Below are the degree of spin polarisation near the Fermi level, net spin moment per atom and density of states near the Fermi level of 6 crystals that contain vanadium, obtained from PBE calculations in Quantum ESPRESSO. All structures were first relaxed with PBE+D3(BJ) and then used for these calculations. The mean atomic mass is independent of the calculations, being determined by the formula.

```
crystal	structure	degree of spin polarisation (%)	mean atomic mass (u)	net moment per atom (μB)	DOS within 0.2 eV of the Fermi level (states/eV per atom)
VTeS	P-3m1	15	70	0.199	0.617
VSeS	P-6m2	24	54	0.231	0.549
VSnTe4	P2/m	28	113	0.179	0.725
VSn2Te3Se3	P3m1	41	101	0.151	0.625
Hf2VTe3Se3	P3m1	48	114	0.135	0.439
VSnS4	P2/m	63	50	0.132	0.454
```

Crystals with a higher degree of spin polarisation near the Fermi level tend to have a smaller net spin moment per atom. One departure from this trend concerns VSeS and VTeS. Although the degree of spin polarisation near the Fermi level of VSeS is higher (24 % versus 15 %), its net spin moment per atom is larger (0.231 μB versus 0.199 μB).

The smallest net spin moment per atom, 0.132 μB, belongs to VSnS4, and the largest, 0.231 μB, to VSeS. Averaged over the 3 crystals that contain tin, the net spin moment per atom is 0.154 μB, against 0.188 μB for the rest.